## Calculated volume per atom, lattice parameter b and density for crystals of space group C222 that contain oxygen

In this section we look at 11 crystals of space group C222 that contain oxygen, whose volume per atom, lattice parameter b and density were calculated with MACE-MPA-0+D3(BJ) in MACE 0.3.16 and are given in the table below.

| crystal | volume per atom (Å³) | b (Å) | density (g/cm³) |
|---|---|---|---|
| Hf2SnO6 | 24.4 | 10.4916 | 4.3 |
| Hf2GeO6 | 21.9 | 10.0633 | 4.4 |
| Ti2GeO6 | 18.9 | 9.6793 | 2.6 |
| Ge2SnO6 | 18.4 | 9.7450 | 3.6 |
| Y2TaNbO8 | 15.0 | 11.2232 | 5.3 |
| Zr3HfO8 | 14.6 | 10.6843 | 5.5 |
| Zr3TiO8 | 14.0 | 10.5083 | 4.5 |
| Hf3TiO8 | 13.4 | 10.3273 | 7.3 |
| Ge2CO6 | 13.2 | 8.6222 | 3.5 |
| HfTi3O8 | 12.2 | 9.8601 | 5.1 |
| GeC2O6 | 10.6 | 8.3385 | 3.3 |

The table suggests that the lattice parameter b generally follows the density: crystals whose density is higher mostly have a lattice parameter b that is larger too. The tendency does not hold for HfTi3O8 and Hf2SnO6. With a higher density (5.1 g/cm³ against 4.3 g/cm³), HfTi3O8 still has a smaller lattice parameter b (9.8601 Å against 10.4916 Å).